## Calculated elastic constant C11 and density of states near the Fermi level of crystals of three elements

We report the elastic constant C11 and density of states near the Fermi level of 8 crystals of three elements. The values were obtained from r2SCAN calculations in GPAW 26.7.0.

| crystal | C11 (GPa) | DOS within 0.2 eV of the Fermi level (states/eV per atom) |
|---|---|---|
| Ca2LiGa (Heusler) | 51.74 | 0.492 |
| MnAu2Sn (Heusler) | 97.51 | 0.255 |
| BaTiSe3 (cubic perovskite) | 103.88 | 0.298 |
| LiPd2Sn (Heusler) | 125.45 | 0.378 |
| LiGa2Ni (Heusler) | 143.96 | 0.226 |
| LiNi2Ge (Heusler) | 162.51 | 0.622 |
| LaAl3Pd2 (P6/mmm) | 181.28 | 0.436 |
| HfZn3Ga3 (R-3m) | 193.03 | 0.254 |

We find no clear link between the density of states near the Fermi level and the elastic constant C11 in this set. HfZn3Ga3 shows the highest elastic constant C11, 193.03 GPa. At the other end, Ca2LiGa has the lowest elastic constant C11, 51.74 GPa. A similar density of states near the Fermi level does not guarantee a similar elastic constant C11. MnAu2Sn and HfZn3Ga3 have a density of states near the Fermi level of 0.255 states/eV per atom and 0.254 states/eV per atom but an elastic constant C11 of 97.51 GPa and 193.03 GPa.